**Sheets that contain selenium, calculated electron affinity and ionisation energy**

Given below: electron affinity and ionisation energy of 8 sheets that contain selenium. All values were calculated with r2SCAN, using the unnamed plane-wave code. Structures: relaxed with PBE+D3(BJ) before these calculations.

```
crystal            form  electron affinity (eV)  ionisation energy (eV)
In2SeS         2 layers                    4.62                    6.23
Sb2TeSeS       3 layers                    4.71                    5.38
PtSe2          3 layers                    4.79                    4.81
TiPtSnSe6      2 layers                    4.96                    5.64
Hf2Se3S    single layer                    5.05                    5.93
ZrSe3          2 layers                    5.26                    5.46
HfSe2          3 layers                    5.63                    6.18
GeSeS          5 layers                    5.86                    5.92
```

Electron affinity and ionisation energy appear unrelated in these data. In2SeS has the highest ionisation energy in the table, 6.23 eV, and PtSe2 the lowest, 4.81 eV.